# A table of volume per atom and formation energy for crystals of space group P-3m1

Using the unnamed code with r2SCAN, I calculated the volume per atom and formation energy of 8 crystals of space group P-3m1, and these are the values.

```
crystal     volume per atom (Å³)  formation energy (eV/atom)
HfNbAlN3                  10.325                      −1.372
Sc2HfN3                   11.433                      −2.163
Zr3CN2                    12.415                      −1.688
Ba3Ti2TaO9                13.130                      −3.368
Ti3MoSi2                  14.765                      −0.601
HfCu2P2                   15.195                      −0.713
Al2AsP                    17.013                      −0.367
InAu2Sn                   22.511                      −0.218
```

The largest volume per atom I found is that of InAu2Sn (22.511 Å³). The smallest volume per atom is that of HfNbAlN3 (10.325 Å³). Crystals with a higher formation energy mostly have a larger volume per atom as well. This does not hold for HfNbAlN3 and Ba3Ti2TaO9. With −1.372 eV/atom against −3.368 eV/atom, HfNbAlN3 has the higher formation energy, yet its volume per atom is smaller: 10.325 Å³ against 13.130 Å³. The 3 crystals that contain nitrogen have a mean volume per atom of 11.391 Å³, the others one of 16.523 Å³.